Here we look at 11 crystals of space group P3m1. For each one, the table gives the band gap, lattice parameter a and elastic constant C12 as calculated with optB88-vdW using CP2K.

```
crystal   band gap (eV)  a (Å)  C12 (GPa)
ScInN2            1.354   3.56      114.1
BaZrS3            1.214   4.53       70.4
InAlN2            0.858   3.34       98.1
WMoSe2S2          0.844   3.27       49.4
Mo2SeS3           0.680   3.23       55.1
Sn3Se5S           0.357   3.91       27.1
GeSeS             0.000   3.57       40.9
WSnSe2S2          0.000   3.61       33.0
NbWSe2S2          0.000   3.34       52.6
Pt4Se5S3          0.000   3.71       52.9
AlGaSbAs          0.000   4.22       34.1
```

One trend stands out: when the elastic constant C12 is higher, the band gap is in most cases larger too. Not every pair follows it. Compare GeSeS and Sn3Se5S: the elastic constant C12 of GeSeS is 40.9 GPa, that of Sn3Se5S is 27.1 GPa, but for the band gap we find 0.000 eV for GeSeS and 0.357 eV for Sn3Se5S, so the band gap of GeSeS is smaller.

One caution: a calculation like this cannot show that all of these crystals can be made, and some of them exist only on paper.